The table lists the change in volume per atom and distance to the site's neighbours of 11 carbon-doped crystals, as calculated with PBE in the unnamed plane-wave code.

```
crystal,crystal structure,defect,change in volume (%),mean distance to neighbours (Å)
InAlN2,Cm,"C-doped, cell of 36 atoms",0.98,2.05
AlGa7P6N2,R3m,"C-doped, cell of 48 atoms",0.00,2.12
ZrB2,P6/mmm,"C-doped, cell of 24 atoms",-0.98,1.79
AlGa4InN6,Cm,"C-doped, cell of 36 atoms",0.69,2.01
SiGe7,P-43m,"C-doped, cell of 64 atoms",-2.03,2.12
La2PN,R-3m,"C-doped, +1% biaxial strain in the (0001) plane, cell of 28 atoms",0.51,2.78
TiPN3,Amm2,"C-doped, cell of 30 atoms",1.12,1.71
Ge4SeS3,Cm,"C-doped, cell of 32 atoms",10.54,2.71
Hf3Pb3N8,Imm2,"C-doped, cell of 28 atoms",1.05,2.33
Si5Ge4Sn,Imm2,"C-doped, cell of 50 atoms",-2.42,2.09
Zr2Hf3N5,R-3m,"C-doped, cell of 30 atoms",0.52,2.26
```

The distance to the site's neighbours of C-doped La2PN, 2.78 Å, is the largest value in the table. At the other end, 1.71 Å is obtained for C-doped TiPN3. When the change in volume per atom and the distance to the site's neighbours are compared across the table, no consistent relation is found.